Calculated with TASK in GPAW, the band gaps of 10 crystals that contain magnesium are collected in the table below. Relaxation of the crystal structures had been done beforehand with HSE06. From the formula alone follows the mean atomic mass, which is therefore not a calculated quantity.

| crystal | structure | band gap (eV) | mean atomic mass (u) |
|---|---|---|---|
| MgGa2SiAs4 | Ama2 | 0.925 | 61.4 |
| MgZnPbSe3 | P3m1 | 2.274 | 89.0 |
| MgCu2SiS4 | Pmn2_1 | 3.004 | 38.5 |
| MgZn3Se4 | Cm | 3.086 | 67.0 |
| Mg4TeSe3 | Pm-3m | 3.389 | 57.7 |
| MgTe | wurtzite | 4.868 | 76.0 |
| MgS | NiAs type | 5.508 | 28.2 |
| MgS | zinc blende | 5.560 | 28.2 |
| Mg2SiGeO6 | C2/m | 5.723 | 24.5 |
| MgS | wurtzite | 6.019 | 28.2 |

The largest band gap in the table belongs to MgS (wurtzite) (6.019 eV), the smallest to MgGa2SiAs4 (0.925 eV). Crystals with a higher mean atomic mass mostly have a smaller band gap.

Compare MgTe and MgCu2SiS4. Although the mean atomic mass of MgTe is higher (76.0 u against 38.5 u), its band gap (4.868 eV) is larger than the 3.004 eV of MgCu2SiS4. Averaged over the 4 crystals that contain sulfur, the band gap comes to 5.023 eV. For the others the mean is 3.377 eV.

Whether every one of these crystals can actually be made is not something these calculations can show. Some of them exist only on paper.